This table contains mean nearest-neighbour distance and surface energy of 17 films with (11-20) faces that contain sulfur. The values come from PET-OMat-S calculations run in UPET.

```
crystal            crystal structure   film  mean nearest-neighbour distance (Å)  surface energy (J/m²)
Pb2TeS(11-20)                   R-3m  6.7 Å                                 2.91                  0.452
CdPb4Te4S(11-20)                 R3m  6.6 Å                                 2.88                  0.317
Pb5SeS4(11-20)                  R-3m  4.2 Å                                 2.74                  0.179
Ca3SeS2(11-20)                 P-6m2  4.0 Å                                 2.68                  0.568
GeSnSeS(11-20)                   R3m  4.0 Å                                 2.56                  0.126
CdHgS2(11-20)                    R3m  8.3 Å                                 2.51                  0.246
Mg4Se3S(11-20)                   R3m  8.2 Å                                 2.49                  0.451
Mg5Se2S3(11-20)                  R3m  6.2 Å                                 2.43                  0.507
Zn3TeSeS(11-20)                 P3m1  6.1 Å                                 2.40                  0.259
Zn5Se4S(11-20)                   R3m  6.0 Å                                 2.39                  0.342
MgZnSeS(11-20)                  P3m1  8.1 Å                                 2.37                  0.391
ZnHgS2(11-20)                   P3m1  6.0 Å                                 2.35                  0.206
Zn5Se2S3(11-20)                  R3m  7.7 Å                                 2.33                  0.318
Zr2CS(11-20)                P6_3/mmc  6.8 Å                                 2.32                  2.070
ZnS(11-20)                       R3m  5.8 Å                                 2.29                  0.415
Ni2SeS(11-20)                  P-6m2  5.3 Å                                 2.27                  0.402
ZnBe3Se2S2(11-20)                R3m  7.2 Å                                 2.14                  0.294
```

Zr2CS(11-20) has the highest surface energy, at 2.070 J/m². GeSnSeS(11-20) has the lowest, at 0.126 J/m². Sorting the entries by mean nearest-neighbour distance does not produce any clear trend in surface energy. The mean nearest-neighbour distance of Zr2CS(11-20) (2.32 Å) is close to that of ZnS(11-20) (2.29 Å), while their surface energies are 2.070 J/m² and 0.415 J/m².